### Crystals of two elements: calculated transverse speed of sound, Young's modulus and longitudinal speed of sound

Below are 16 crystals of two elements. For each one, LAMMPS calculations at the Tersoff level give the transverse speed of sound, Young's modulus and longitudinal speed of sound shown.

| crystal | structure | transverse speed of sound (km/s) | Young's modulus (GPa) | longitudinal speed of sound (km/s) |
|---|---|---|---|---|
| SiC3 | Imm2 | 11.8 | 1058.79 | 19.386 |
| SiC | wurtzite | 7.5 | 431.67 | 12.070 |
| SiC | R3m | 7.5 | 429.85 | 12.053 |
| SiC | zinc blende | 7.5 | 428.58 | 12.041 |
| Si3C | Imm2 | 5.7 | 223.04 | 9.798 |
| Si11Ge | Pmm2 | 4.5 | 133.22 | 7.972 |
| Si11Ge | Cm | 4.5 | 133.22 | 7.972 |
| Si9Ge | Imm2 | 4.4 | 133.48 | 7.883 |
| Si7Ge3 | Cm | 4.0 | 135.77 | 7.015 |
| Si9Ge5 | Cm | 4.0 | 137.24 | 6.830 |
| Si7Ge5 | Cm | 3.9 | 137.33 | 6.635 |
| SiGe | Pmm2 | 3.8 | 138.70 | 6.394 |
| Si3Ge7 | R3m | 3.6 | 138.45 | 5.914 |
| SiGe3 | P-4m2 | 3.5 | 139.30 | 5.816 |
| ZnO | wurtzite | 2.9 | 128.53 | 6.041 |
| GaAs | wurtzite | 2.7 | 99.87 | 4.863 |

SiC3 has the highest longitudinal speed of sound in the table, 19.386 km/s, and GaAs has the lowest, 4.863 km/s. As the transverse speed of sound rises, the longitudinal speed of sound tends to rise too. Si3Ge7 does not fit this tendency: its transverse speed of sound is higher than that of ZnO (3.6 km/s against 2.9 km/s), yet its longitudinal speed of sound is lower, 5.914 km/s against 6.041 km/s. Averaged over the 5 crystals that contain carbon, the longitudinal speed of sound comes to 13.070 km/s. The other crystals give a mean of 6.667 km/s.